Below you'll find 10 crystals of space group I4/m that contain nitrogen with their volume per atom and lattice parameter c. These are calculated values. The method was PBEsol, run in VASP.

```
crystal,volume per atom (Å³),c (Å)
V4N5,8.85,3.962
Ta4VN5,10.19,4.317
YAl4N5,9.72,4.424
V4CrN5,8.45,4.072
Ti4CrN5,9.12,4.196
Hf4CrN5,10.89,4.461
Nb4N5,11.02,4.262
Sc4InN5,11.47,4.502
VW4N5,9.92,4.222
Ta4N5,11.04,4.262
```

- Sc4InN5 comes out with the largest lattice parameter c, 4.502 Å. At the other end is V4N5, with 3.962 Å.
- Crystals with a larger lattice parameter c mostly have a larger volume per atom as well. It is a tendency, not a strict rule.
- Against this, YAl4N5 has a larger lattice parameter c than Nb4N5 (4.424 Å against 4.262 Å). Its volume per atom, 9.72 Å³, is smaller than that of Nb4N5, 11.02 Å³.